## Bulk modulus and mean nearest-neighbour distance of crystals that contain titanium: calculated values

The bulk modulus and mean nearest-neighbour distance of 13 crystals that contain titanium were obtained from PET-MAD-S 1.6 calculations performed with UPET and are collected in the table.

```
crystal,structure,bulk modulus (GPa),mean nearest-neighbour distance (Å)
TiVGe4,F222,122,2.585
Hf2TiNbN4,Imma,235,2.202
TiCu4W3,I4mm,178,2.588
Ti2NbWO8,Imm2,229,1.962
Ti4Cu3Ag,Amm2,124,2.612
ZrTi2MoN4,R3m,244,2.151
HfTi2VSi4Ge4,C222,129,2.561
Ti2NbAl9,C2/m,106,2.704
TiV2C3,Immm,233,2.085
ZrHfTiN3,P3m1,222,2.205
HfTiV4H8,I-4,153,1.815
HfTiC2,P4/nmm,220,2.180
Ti2Al12WMo,I4/mmm,116,2.668
```

The mean nearest-neighbour distance ranges from 1.815 Å for HfTiV4H8 to 2.704 Å for Ti2NbAl9. Crystals with a larger mean nearest-neighbour distance tend to have a lower bulk modulus. A departure from this tendency is seen for Hf2TiNbN4 and HfTiV4H8. Although the mean nearest-neighbour distance of Hf2TiNbN4 (2.202 Å) is larger than that of HfTiV4H8 (1.815 Å), its bulk modulus is higher, at 235 GPa against 153 GPa. Although TiVGe4 and TiCu4W3 have almost equal mean nearest-neighbour distances (2.585 Å and 2.588 Å), a clear difference in the bulk modulus is found, with 122 GPa against 178 GPa.

Calculations of this kind do not establish that every crystal listed can be made. Some of them exist only on paper.